### Table of crystals that contain tellurium with Fermi velocities

We calculate Fermi velocities for 9 crystals that contain tellurium with optB86b-vdW, running VASP, and list the results below. Before these calculations, another method, PBE+D3(BJ), relaxes the crystal structures. The mean atomic mass follows from the formula of each crystal and is no output of the calculations.

| crystal | mean Fermi velocity (×10⁵ m/s) | mean atomic mass (u) |
|---|---|---|
| PtTe (rock salt) | 11.356 | 161 |
| PtTe (R-3m) | 8.393 | 161 |
| PtTe (NiAs type) | 6.423 | 161 |
| NbTe2 (CdI2 type) | 4.680 | 116 |
| HfTeS (P3m1) | 3.873 | 113 |
| VTe2 (CdI2 type) | 3.159 | 102 |
| ZrTeSe (P3m1) | 4.236 | 99 |
| NbTeS (R3m) | 2.207 | 84 |
| Cu2TeS (P4mm) | 4.540 | 72 |

- For the Fermi velocity, PtTe (rock salt) leads the table with 11.356 ×10⁵ m/s, and NbTeS comes last with 2.207 ×10⁵ m/s.
- We see a general tendency for a higher mean atomic mass to go with a higher Fermi velocity.
- Not every pair follows the pattern. For VTe2 and Cu2TeS, the mean atomic masses are 102 u and 72 u, so VTe2 has the higher mean atomic mass, yet the Fermi velocities are 3.159 ×10⁵ m/s and 4.540 ×10⁵ m/s, and the Fermi velocity of VTe2 is the lower one.